Here 7 crystals of space group Cm that contain oxygen appear with their effective electron mass and band gap, each computed with PBE+D3(BJ) using GPAW. We take the crystal structures from an earlier relaxation with PBE.

```json
[
  {"crystal": "Al3GaO6", "electron mass (mₑ)": 0.4, "band gap (eV)": 3.55},
  {"crystal": "LuGa3O6", "electron mass (mₑ)": 0.3, "band gap (eV)": 2.15},
  {"crystal": "AlInO3", "electron mass (mₑ)": 0.3, "band gap (eV)": 1.93},
  {"crystal": "AlGaIn2O6", "electron mass (mₑ)": 0.2, "band gap (eV)": 1.38},
  {"crystal": "Ga3InO6", "electron mass (mₑ)": 0.2, "band gap (eV)": 1.32},
  {"crystal": "MgZn3O4", "electron mass (mₑ)": 0.2, "band gap (eV)": 1.27},
  {"crystal": "GaIn3O6", "electron mass (mₑ)": 0.2, "band gap (eV)": 1.04}
]
```

Of all entries, Al3GaO6 reaches the largest band gap (3.55 eV), while GaIn3O6 stays at the smallest (1.04 eV). The table shows a tendency for the band gap to increase with the effective electron mass.